The following table gives the volume per atom, elastic constant C11 and minimum optical phonon frequency of 16 crystals of space group R3m, as calculated in UPET with PET-OMat-S+D3(BJ).

| crystal | volume per atom (Å³) | C11 (GPa) | min. optical phonon at Γ (cm⁻¹) |
|---|---|---|---|
| ZnSiN2 | 10.490 | 318.8 | 171.1 |
| Al5As2P3 | 21.224 | 149.2 | 55.5 |
| Ga3In2P5 | 22.301 | 128.9 | 39.9 |
| Al4GaAs4P | 22.263 | 137.3 | 47.5 |
| InTe | 35.228 | 50.8 | 35.6 |
| InS | 26.155 | 73.3 | 44.3 |
| Zr2BrN2Cl | 17.836 | 170.9 | 94.8 |
| Cd2PI | 31.198 | 65.1 | 38.3 |
| BiSbTe3 | 32.885 | 62.5 | 43.4 |
| LuAgTeSe | 24.771 | 99.2 | 54.4 |
| Al4GaP5 | 20.242 | 160.5 | 63.8 |
| AlGa2In2P5 | 22.266 | 132.6 | 40.7 |
| InBi3Te3Se3 | 30.047 | 64.1 | 21.0 |
| Ga2AsP | 21.524 | 141.4 | 62.6 |
| Mg2AsCl | 25.319 | 73.3 | 62.1 |
| InSe | 29.292 | 63.8 | 39.3 |

In most cases, a higher elastic constant C11 goes together with a smaller volume per atom. Compare Cd2PI and InSe: the elastic constant C11 is higher for Cd2PI (65.1 GPa as opposed to 63.8 GPa), yet the volume per atom of Cd2PI is larger, at 31.198 Å³ against 29.292 Å³. The elastic constant C11 ranges from 50.8 GPa for InTe to 318.8 GPa for ZnSiN2.